For 10 crystals that contain oxygen, the band gap, effective hole mass and effective electron mass were calculated with r2SCAN using VASP and are given below. The structures used here were obtained from an earlier relaxation with LDA. Unlike the other columns, the mean atomic mass comes directly from the formula, not from the calculations.

```
crystal	structure	band gap (eV)	hole mass (mₑ)	mean atomic mass (u)	electron mass (mₑ)
ZrSnPb2O6	P4mm	2.82	0.674	72	0.34
ZrSnPb2O6	R3m	3.50	0.831	72	0.35
BaZrSnPbO6	Pmm2	3.86	0.706	65	0.48
GaInCd3GeO8	Cm	0.98	1.210	52	0.21
HfGeSn2O8	Cmm2	2.76	1.578	51	0.31
ZrTiCd2S2O4	I4mm	1.29	1.043	49	0.38
SiTe2O6	P2_1/c	3.97	1.484	42	0.91
ScGa2InO6	P-6m2	2.56	2.829	40	0.40
Al3InO6	R3	4.64	2.004	29	0.40
Sc2AlGaO6	P-6m2	4.03	1.132	28	0.59
```

The effective hole mass spans from 0.674 mₑ for ZrSnPb2O6 (P4mm) to 2.829 mₑ for ScGa2InO6. A larger effective hole mass mostly goes with a lower mean atomic mass. Compared with Sc2AlGaO6, HfGeSn2O8 has a larger effective hole mass, 1.578 mₑ against 1.132 mₑ, and nevertheless a higher mean atomic mass, 51 u against 28 u. The comparison of GaInCd3GeO8 with ZrTiCd2S2O4 shows the same kind of deviation, as GaInCd3GeO8 has a larger effective hole mass, 1.210 mₑ compared with 1.043 mₑ, and nevertheless a higher mean atomic mass, 52 u compared with 49 u. The mean effective hole mass is 2.014 mₑ among the 3 crystals that contain indium and 1.064 mₑ among the others.